# Crystals that contain iodine: density and effective electron mass

For 13 crystals that contain iodine, the table gives the density and effective electron mass as calculated with PBE in CP2K 2026.2.

| crystal | structure | density (g/cm³) | electron mass (mₑ) |
|---|---|---|---|
| SrI2 | fluorite | 4.272 | 0.25 |
| Cs2Ge2I3Br3 | Pmmm | 4.277 | 0.11 |
| CsPbICl2 | P4/mmm | 4.135 | 0.19 |
| Li2HIO | Pnma | 2.634 | 0.40 |
| BaBIF4 | F-43m | 4.130 | 0.41 |
| PbBIF4 | F-43m | 5.515 | 1.15 |
| CsSrI2Cl | Pm | 3.490 | 0.34 |
| Cs2Pb2IBr5 | I4/mmm | 4.424 | 0.19 |
| Na5ICl4 | P4/mmm | 2.406 | 0.37 |
| CsPbIF2 | Pmmm | 5.087 | 0.48 |
| Na3IO | Pm-3m | 3.264 | 0.27 |
| CsSrICl2 | P4mm | 3.149 | 0.38 |
| Ba2SeI2 | Ibam | 4.096 | 0.34 |

Across these crystals, effective electron mass and density do not follow each other in any clear way. Of the crystals, 3 contain fluorine. Their mean effective electron mass is 0.68 mₑ, against 0.28 mₑ for the others. At 1.15 mₑ, the effective electron mass of PbBIF4 is the largest in the table. At 0.11 mₑ, that of Cs2Ge2I3Br3 is the smallest.